Computed Fermi velocity, volume per atom and lattice parameter c for a set of crystals of the WC type

The Fermi velocity, volume per atom and lattice parameter c given here for 10 crystals of the WC type were obtained by calculation, with WC as the method and SIESTA 5.4.2 as the code. Unlike the other columns, the mean atomic mass comes from the formula of each crystal rather than from the calculations.

| crystal | mean Fermi velocity (×10⁵ m/s) | mean atomic mass (u) | volume per atom (Å³) | c (Å) |
|---|---|---|---|---|
| AgAu | 12.755 | 152.4 | 17.2 | 4.746 |
| CuPt | 7.729 | 129.3 | 13.5 | 4.315 |
| TaAl | 5.954 | 104.0 | 16.9 | 4.610 |
| HfN | 3.485 | 96.2 | 11.8 | 2.882 |
| NiMo | 4.391 | 77.3 | 13.1 | 4.249 |
| MoP | 6.251 | 63.5 | 14.3 | 3.186 |
| FeNi | 3.430 | 57.3 | 10.8 | 4.077 |
| LiPd | 7.607 | 56.7 | 13.5 | 4.148 |
| BP | 14.220 | 20.9 | 10.4 | 2.654 |
| SiC | 10.965 | 20.0 | 9.1 | 2.567 |

As a broad tendency, the crystals with a larger lattice parameter c are also the ones with a larger volume per atom, though not in every case. One exception is NiMo compared with MoP. Although the lattice parameter c of NiMo is larger, at 4.249 Å against 3.186 Å, its volume per atom of 13.1 Å³ is smaller than the 14.3 Å³ of MoP. Of the crystals in the table, AgAu has the largest volume per atom, at 17.2 Å³, and SiC the smallest volume per atom, at 9.1 Å³.